For 11 crystals that contain palladium, we calculated the density and Debye temperature with PET-OMAD-S in UPET, and the results are gathered in the table below.

| crystal | density (g/cm³) | elastic Debye temperature (K) |
|---|---|---|
| Li3ScPd4 (Im-3m) | 7.29 | 295.21 |
| ScInPd2 (Heusler) | 9.09 | 265.77 |
| Pd4Te5Se3 (P3m1) | 8.19 | 203.88 |
| Cs3KPd2Cl8 (Fmmm) | 3.24 | 150.37 |
| TiPd3 (Cu3Au type) | 10.54 | 412.42 |
| Cu2AgPd (P4/mmm) | 10.51 | 302.53 |
| K2PdBr4 (P4/mmm) | 3.62 | 142.31 |
| In2PdPt (C2/m) | 12.41 | 189.92 |
| CuPdSb2 (P-3m1) | 8.79 | 228.39 |
| CaPd2P2 (I4/mmm) | 6.42 | 372.91 |
| AuPd (P4/mmm) | 16.06 | 203.13 |

The density ranges from 3.24 g/cm³ for Cs3KPd2Cl8 up to 16.06 g/cm³ for AuPd. If we compare the density with the Debye temperature, no consistent pattern appears for these crystals. Although TiPd3 and Cu2AgPd share nearly the same density, 10.54 g/cm³ and 10.51 g/cm³, they differ clearly in Debye temperature, which is 412.42 K for TiPd3 and 302.53 K for Cu2AgPd.